Table of electron affinity, ionisation energy and band gap for films that contain silicon

Listed below are the electron affinity, ionisation energy and band gap of 9 films that contain silicon. All values were calculated with r2SCAN in VASP.

```
crystal         crystal structure              film  electron affinity (eV)  ionisation energy (eV)  band gap (eV)
SiC(10-10)               wurtzite   5.3 Å, H-capped                    1.39                     5.2          3.856
ZnSi2SnO6(001)               C2/c            10.2 Å                    3.04                     6.2          3.196
CuSi2N3(110)               Cmc2_1             4.7 Å                    2.46                     5.5          3.041
SiGeO4(100)                  P2_1            13.0 Å                    5.21                     7.2          1.986
SiGe2(101)               I4_1/amd  11.6 Å, H-capped                    3.32                     4.5          1.225
ZrSiC2(11-20)                 R3m             6.6 Å                    2.69                     3.6          0.929
SrGaSiH(11-20)               P3m1             8.4 Å                    3.30                     4.0          0.710
SiGe(001)                    C2/c   9.6 Å, H-capped                    3.82                     4.5          0.667
Si2SnN4(010)               P2_1/m             4.6 Å                    5.63                     5.9          0.247
```

- The crystals with a larger electron affinity mostly have a smaller band gap.
- One exception is SiGeO4(100), whose electron affinity (5.21 eV) is larger than that of SrGaSiH(11-20) (3.30 eV) while its band gap (1.986 eV) is larger than that of SrGaSiH(11-20) (0.710 eV).
- Si2SnN4(010) has the largest electron affinity in the table (5.63 eV), and SiC(10-10) has the smallest electron affinity (1.39 eV).